This table gathers minimum direct gap, minimum optical phonon frequency and maximum zone-centre phonon frequency without LO shift for 9 crystals that contain arsenic. All of them came from r2SCAN calculations run in VASP.

| crystal | minimum direct gap (eV) | min. optical phonon at Γ (cm⁻¹) | max. phonon at Γ, no LO shift (cm⁻¹) |
|---|---|---|---|
| Al2Ga2SbAs3 (Pm) | 1.02 | 63 | 368 |
| AlGa4As5 (I-4) | 1.28 | 96 | 352 |
| SrMg2AsP (P3m1) | 2.49 | 116 | 302 |
| Al4AsP3 (P-43m) | 1.62 | 127 | 429 |
| AlIn2SbAs2 (Imm2) | 0.40 | 49 | 334 |
| Mg2AsBr (R3m) | 0.52 | 50 | 350 |
| AlInSbAs (Pmm2) | 0.56 | 63 | 329 |
| SrAl2As2 (P6_3/mmc) | 1.20 | 48 | 423 |
| Al4As3P (P-43m) | 1.69 | 109 | 401 |

Where the minimum optical phonon frequency was higher, the minimum direct gap was usually larger too. The tendency did not hold for Mg2AsBr and SrAl2As2. Although Mg2AsBr had the higher minimum optical phonon frequency, 50 cm⁻¹ against 48 cm⁻¹, its minimum direct gap was smaller (0.52 eV against 1.20 eV). Among these crystals, SrMg2AsP had the largest minimum direct gap, at 2.49 eV, and AlIn2SbAs2 the smallest, at 0.40 eV.